**Density of states near the Fermi level and work function for a set of films with (11-20) faces**

The table below lists the density of states near the Fermi level and work function of 13 films with (11-20) faces, calculated with BLYP in SIESTA 5.4.2. The crystal structures were relaxed beforehand with PBEsol, a different method from the one used for these values.

```json
[
  {"crystal": "SnGeSiC(11-20)", "crystal structure": "R3m", "film": "9.3 Å", "DOS within 0.2 eV of the Fermi level (states/eV per atom)": 0.254, "work function (eV)": 4.086},
  {"crystal": "TaNbC2(11-20)", "crystal structure": "P-6m2", "film": "3.7 Å", "DOS within 0.2 eV of the Fermi level (states/eV per atom)": 0.300, "work function (eV)": 3.436},
  {"crystal": "CoCuSi4(11-20)", "crystal structure": "R-3m", "film": "7.7 Å", "DOS within 0.2 eV of the Fermi level (states/eV per atom)": 0.317, "work function (eV)": 4.110},
  {"crystal": "ScB2(11-20)", "crystal structure": "P6/mmm", "film": "10.9 Å", "DOS within 0.2 eV of the Fermi level (states/eV per atom)": 0.383, "work function (eV)": 3.139},
  {"crystal": "TiTaCN(11-20)", "crystal structure": "R3m", "film": "6.1 Å", "DOS within 0.2 eV of the Fermi level (states/eV per atom)": 0.445, "work function (eV)": 3.196},
  {"crystal": "Ti4C3N(11-20)", "crystal structure": "R-3m", "film": "6.0 Å", "DOS within 0.2 eV of the Fermi level (states/eV per atom)": 0.467, "work function (eV)": 2.973},
  {"crystal": "PdPtBiSb(11-20)", "crystal structure": "P3m1", "film": "6.3 Å", "DOS within 0.2 eV of the Fermi level (states/eV per atom)": 0.519, "work function (eV)": 4.105},
  {"crystal": "NiCuTeSe(11-20)", "crystal structure": "R3m", "film": "7.3 Å", "DOS within 0.2 eV of the Fermi level (states/eV per atom)": 0.530, "work function (eV)": 4.371},
  {"crystal": "TaNbN(11-20)", "crystal structure": "P3m1", "film": "6.2 Å", "DOS within 0.2 eV of the Fermi level (states/eV per atom)": 0.727, "work function (eV)": 2.894},
  {"crystal": "HfMoN2(11-20)", "crystal structure": "P-6m2", "film": "6.0 Å", "DOS within 0.2 eV of the Fermi level (states/eV per atom)": 0.929, "work function (eV)": 3.315},
  {"crystal": "RuMo(11-20)", "crystal structure": "WC type", "film": "9.6 Å", "DOS within 0.2 eV of the Fermi level (states/eV per atom)": 1.018, "work function (eV)": 3.556},
  {"crystal": "Co2AsI(11-20)", "crystal structure": "P-6m2", "film": "10.8 Å", "DOS within 0.2 eV of the Fermi level (states/eV per atom)": 1.020, "work function (eV)": 4.052},
  {"crystal": "NiCu(11-20)", "crystal structure": "R-3m", "film": "6.2 Å", "DOS within 0.2 eV of the Fermi level (states/eV per atom)": 1.128, "work function (eV)": 4.090}
]
```

Of all entries, NiCu(11-20) has the highest density of states near the Fermi level (1.128 states/eV per atom), while SnGeSiC(11-20) has the lowest (0.254 states/eV per atom). In this table, the work function and the density of states near the Fermi level show no clear relation. The 4 crystals that contain carbon have a mean density of states near the Fermi level of 0.366 states/eV per atom, the others one of 0.730 states/eV per atom.